### Change in volume per atom, density of states near the Fermi level and distance to the site's neighbours of point defects in crystals that contain tellurium

For 11 point defects in crystals that contain tellurium, the table gives change in volume per atom, density of states near the Fermi level and distance to the site's neighbours. The values come from PBE+D3(BJ) calculations run in the unnamed code.

| crystal | crystal structure | defect | change in volume (%) | DOS within 0.4 eV of the Fermi level (states/eV per atom) | mean distance to neighbours (Å) |
|---|---|---|---|---|---|
| Ti4Te3Se3S2 | P3m1 | Sb-doped, cell of 36 atoms | -1.04 | 0.67 | 2.98 |
| Ni11Ge2Te4 | P4mm | 25% S | -4.00 | 0.65 | 2.20 |
| VPtTe2Se2 | Pm | N-doped, cell of 24 atoms | -1.79 | 0.49 | 2.08 |
| Cu2TeSe | Pmm2 | Ag-doped, cell of 32 atoms | 1.18 | 0.44 | 2.72 |
| HfTaTeSe3 | Pm | 12.5% Y | 1.23 | 0.38 | 2.78 |
| ZrHfTe2S2 | P3m1 | 25% I | 0.23 | 0.38 | 2.94 |
| WMoTe2Se2 | Pm | 12.5% Sb | -0.85 | 0.32 | 2.76 |
| Zr3Te5S | P3m1 | Se-doped, cell of 36 atoms | -0.43 | 0.32 | 2.68 |
| WTe2 | Pmn2_1 | As-doped, cell of 24 atoms | -2.37 | 0.30 | 2.56 |
| PtTeSe | P3m1 | 25% P | -2.62 | 0.29 | 2.46 |
| Pt2TeSe2S | Pm | 12.5% As | -1.13 | 0.28 | 2.53 |

- The change in volume per atom is largest for HfTaTeSe3 with 12.5% Y and smallest for Ni11Ge2Te4 with 25% S, at 1.23 % and -4.00 % respectively.
- Crystals with a larger distance to the site's neighbours mostly have a larger change in volume per atom as well.
- Sb-doped Ti4Te3Se3S2 and Ag-doped Cu2TeSe go against this: Sb-doped Ti4Te3Se3S2 has the larger distance to the site's neighbours of the two (2.98 Å against 2.72 Å), yet its change in volume per atom is smaller, -1.04 % against 1.18 %.